## Calculated effective hole mass and band gap for crystals that contain cadmium

Calculated here with GLLB-SC in GPAW: effective hole mass and band gap of 10 crystals that contain cadmium, one row per crystal. Structures were relaxed beforehand with rev-vdW-DF2.

```
crystal	hole mass (mₑ)	band gap (eV)
CdPbSe2 (Pmn2_1)	0.218	0.3
CdPb5S6 (Cmm2)	0.316	1.1
CdSn3O4 (C2/m)	0.983	1.1
CdPbTe2 (Pmn2_1)	0.314	1.2
CdSnO2 (P4/nmm)	0.758	1.6
CdGeSn2O4 (Cm)	1.558	1.9
CdGe2I6 (P-3m1)	1.249	2.8
CdSnBr4 (C2/m)	1.288	3.5
CdSnF4 (R-3m)	2.829	3.6
CdPbCl4 (P2/m)	1.506	5.3
```

Looking down the effective hole mass column, the values run from 0.218 mₑ for CdPbSe2 to 2.829 mₑ for CdSnF4. Crystals with a larger effective hole mass tend to have a larger band gap as well, though not in every case. Compared with CdSnBr4, CdGeSn2O4 has a larger effective hole mass, 1.558 mₑ against 1.288 mₑ, and nevertheless a smaller band gap, 1.9 eV against 3.5 eV. Averaged over the 4 crystals that contain lead, the effective hole mass is 0.589 mₑ. The remaining crystals average 1.444 mₑ.